We calculated minimum direct gap, maximum zone-centre phonon frequency without LO shift and minimum optical phonon frequency for 12 crystals of three elements. The method was vdW-DF-C09 and the program was SIESTA 5.4.2. The results are collected in the table below. One column needs no calculation at all. The mean atomic mass comes straight from the chemical formula.

```
crystal     structure  minimum direct gap (eV)  max. phonon at Γ, no LO shift (cm⁻¹)  mean atomic mass (u)  min. optical phonon at Γ (cm⁻¹)
MgSiN2           P3m1                      1.4                                  1029                    20                           202.07
CaSiF6          Fm-3m                      7.4                                   737                    23                           −39.69
YH2F           P4/mmm                      2.5                                  1431                    27                          −229.26
LiZnN    half-Heusler                      0.6                                   531                    29                           397.55
GaBP2            P3m1                      1.0                                   708                    36                           110.95
InOF             Fddd                      1.3                                   603                    50                           −93.55
GaInN2           P3m1                      0.2                                   637                    53                           101.23
RbTlH2         P4/mmm                      1.1                                   730                    73                          −112.25
AgBiCl4          C2/m                      1.4                                   240                    76                            22.53
Cs2ClF         P4/mbm                      5.2                                   236                    80                            17.36
Cs2BrF         P4/mbm                      4.4                                   228                    91                            15.56
Pb2TeSe          P3m1                      0.8                                   130                   155                            19.27
```

- Compare the columns for mean atomic mass and maximum zone-centre phonon frequency without LO shift. Where the mean atomic mass is higher, the maximum zone-centre phonon frequency without LO shift is mostly lower.
- The tendency does not hold everywhere. Take RbTlH2 and LiZnN. The mean atomic mass of RbTlH2 is 73 u and that of LiZnN is 29 u, so RbTlH2 has the higher mean atomic mass. Even so, the maximum zone-centre phonon frequency without LO shift of RbTlH2 is higher than that of LiZnN, 730 cm⁻¹ compared with 531 cm⁻¹.
- The highest maximum zone-centre phonon frequency without LO shift in this set belongs to YH2F, and the lowest maximum zone-centre phonon frequency without LO shift belongs to Pb2TeSe. Their values are 1431 cm⁻¹ and 130 cm⁻¹.

Read the negative entries with care. Each one marks an imaginary frequency, so the structure, as given, is not stable.